Band gaps across a set of crystals that contain selenium

GPAW was used with GLLB-SC to calculate band gaps. The calculations cover 11 crystals that contain selenium. The table below gives the results. The crystal structures were relaxed beforehand with PBEsol. Unlike the other values, the mean atomic mass requires no calculation. The formula determines it.

| crystal | structure | mean atomic mass (u) | band gap (eV) |
|---|---|---|---|
| BaTeSe | Fmmm | 114.6 | 1.135 |
| MgPb4SeS4 | Cm | 106.0 | 1.276 |
| Ge2TeSe | R-3m | 88.0 | 0.410 |
| ZrSe2 | P4_2/nmc | 83.1 | 1.126 |
| GeSe | R3m | 75.8 | 0.489 |
| MgCdSe2 | P-4m2 | 73.7 | 2.969 |
| VCu3Se4 | P-43m | 69.7 | 1.437 |
| Zn6TeSeS4 | R3 | 60.6 | 2.632 |
| MgSe | zinc blende | 51.6 | 5.032 |
| Ca2Zn2SeS3 | P3m1 | 48.3 | 2.844 |
| KNaSe | Pnma | 47.0 | 4.996 |

- For MgSe, the band gap is 5.032 eV. No other crystal in the table reaches this value. At the other end, Ge2TeSe has the smallest band gap, 0.410 eV.
- The data show an inverse tendency. A higher mean atomic mass generally comes with a smaller band gap.
- MgPb4SeS4 and GeSe are an example of an exception. Although the mean atomic mass of MgPb4SeS4 is higher, at 106.0 u against 75.8 u, its band gap is larger, at 1.276 eV against 0.489 eV.